The table below lists the elastic constant C44 and lattice parameter a of 8 crystals with the fluorite structure. I calculated all values with MACE-MPA-0 in MACE.

\begin{tabular}{lrr}
\hline
crystal & C44 (GPa) & a (Å) \\
\hline
NiSi2 & 56 & 5.45 \\
PtSn2 & 18 & 6.56 \\
TbH2 & 81 & 5.23 \\
ZrS2 & 1 & 6.26 \\
SrBr2 & 3 & 7.44 \\
NiPt2 & 22 & 5.77 \\
SnO2 & 23 & 5.10 \\
BaF2 & 23 & 6.30 \\
\hline
\end{tabular}

As a rule, where the elastic constant C44 is higher, the lattice parameter a is smaller. Compare PtSn2 with ZrS2: with elastic constant C44 values of 18 GPa and 1 GPa, the elastic constant C44 of PtSn2 is higher. Its lattice parameter a, however, is larger, at 6.56 Å against 6.26 Å. Of all entries, TbH2 has the highest elastic constant C44, at 81 GPa, and ZrS2 the lowest, at 1 GPa.